### Calculated electron affinity and band gap of films that contain oxygen

We consider 9 films that contain oxygen. For each of them, electron affinity and band gap were calculated with PBEsol, using GPAW.

| crystal | crystal structure | film | electron affinity (eV) | band gap (eV) |
|---|---|---|---|---|
| TaVO5(010) | P2_1/m | 9.3 Å | 5.298 | 1.1 |
| TaNO(001) | P2_1/c | 5.1 Å | 5.011 | 1.9 |
| Ag2SO4(010) | Fddd | 14.2 Å | 4.901 | 1.2 |
| MgGeO3(100) | – | 11 Å, O at the surface | 4.582 | 2.0 |
| TiO2(110) | I4_1/amd | 10.7 Å | 4.474 | 2.4 |
| CaCdS2O8(010) | Amm2 | 3.5 Å | 4.094 | 3.2 |
| SiO2(100) | – | 10 Å, O at the surface | 3.976 | 4.6 |
| HfTiO4(010) | P2_1/m | 7.7 Å | 3.606 | 3.9 |
| SrCa3O4(010) | C2/m | 8.6 Å | 1.417 | 2.0 |

The largest band gap in the table belongs to SiO2(100), at 4.6 eV. The smallest belongs to TaVO5(010), at 1.1 eV. Compare any two crystals in the table. In most cases, the one with the larger electron affinity has the smaller band gap. An exception to the trend: CaCdS2O8(010) has a larger electron affinity than SrCa3O4(010) (4.094 eV against 1.417 eV), but a larger band gap (3.2 eV against 2.0 eV).